### Progress table: volume per atom, Young's modulus and Poisson's ratio of crystals that contain tantalum

In this round I calculated volume per atom, Young's modulus and Poisson's ratio for 15 crystals that contain tantalum using MACE with MACE-MPA-0, and I list the values here.

| crystal | structure | volume per atom (Å³) | Young's modulus (GPa) | Poisson's ratio |
|---|---|---|---|---|
| Ta2MoN3 | R32 | 10.62 | 383 | 0.34 |
| Ta3WSi4Ge4 | Cm | 15.18 | 283 | 0.23 |
| TaCrO4 | Cmmm | 11.27 | 259 | 0.29 |
| TiTa2Al9 | Fmmm | 15.36 | 259 | 0.22 |
| TiTaSiC | P4/mmm | 13.62 | 249 | 0.26 |
| Ba2TaAlO6 | P4/mmm | 13.39 | 238 | 0.23 |
| Ti2TaRuO8 | Immm | 11.16 | 226 | 0.32 |
| TaNb2AlCo8 | Cm | 12.42 | 224 | 0.33 |
| TiTaWN3 | P-62c | 10.46 | 218 | 0.38 |
| TiTaO4 | P-42_1m | 11.49 | 204 | 0.32 |
| Ba2TaRuO6 | Fm-3m | 13.83 | 182 | 0.31 |
| LuTaO4 | I-4m2 | 14.45 | 133 | 0.37 |
| Ta4GeSnC4 | P3m1 | 15.63 | 69 | 0.41 |
| TaPt4Ge | P-6m2 | 16.16 | 56 | 0.46 |
| Mg4Ta2Se9 | P-3c1 | 23.73 | 42 | 0.36 |

The Poisson's ratio ranges from 0.22 for TiTa2Al9 to 0.46 for TaPt4Ge. Broadly, a crystal with a higher Poisson's ratio has a lower Young's modulus in these results.

I note an exception in Ta2MoN3 compared with Ba2TaAlO6: its Poisson's ratio is higher (0.34 versus 0.23), while its Young's modulus is higher (383 GPa versus 238 GPa). I split the table: the mean Poisson's ratio is 0.26 for the 3 crystals that contain aluminium and 0.34 for the remaining ones.